I ran PBE calculations in CP2K 2026.2 on 12 crystals of four elements to get their effective electron mass, minimum direct gap and effective hole mass. The table gives the results. I used structures relaxed with PBEsol as input for these calculations. The mean atomic mass is determined by the formula and is not a computed result.

```
crystal	electron mass (mₑ)	minimum direct gap (eV)	mean atomic mass (u)	hole mass (mₑ)
Mg2Zn3SeS4 (R3m)	0.2	1.8	45.20	0.410
Mg4Zn4Se3S5 (R3m)	0.2	1.8	47.25	0.435
Zr2HfSnO8 (P-4m2)	0.4	2.5	50.64	1.397
AlGa2InO6 (R3)	0.3	2.7	37.72	1.589
Li2TaNbSe6 (R3)	0.6	0.7	76.16	0.488
BaSrHf2O6 (R3m)	0.5	3.7	67.79	1.175
ScAl2BiO6 (I-42m)	0.3	2.5	40.39	1.029
RbYCdAs2 (Cmc2_1)	0.3	0.9	87.33	0.432
Mg3ScGaO6 (R3m)	0.5	2.7	25.78	1.248
BaTaSbO6 (P312)	0.6	2.8	59.56	1.974
HfTiPb2O6 (R3m)	1.2	2.7	73.68	0.592
AlGa2In3N6 (P3m1)	0.1	0.5	49.58	0.279
```

- Of all entries, BaSrHf2O6 comes out with the largest minimum direct gap (3.7 eV), while AlGa2In3N6 has the smallest (0.5 eV).
- Where the minimum direct gap is larger, the effective hole mass tends to be larger too, with some exceptions.
- Compare BaSrHf2O6 with AlGa2InO6: the first has the larger minimum direct gap (3.7 eV against 2.7 eV) and still the smaller effective hole mass (1.175 mₑ against 1.589 mₑ).
- Mg2Zn3SeS4 and Li2TaNbSe6 likewise break the pattern. Of the two, Mg2Zn3SeS4 has the larger minimum direct gap, 1.8 eV against 0.7 eV for Li2TaNbSe6. Even so, the effective hole mass I obtained for Mg2Zn3SeS4, 0.410 mₑ, is smaller than the 0.488 mₑ of Li2TaNbSe6.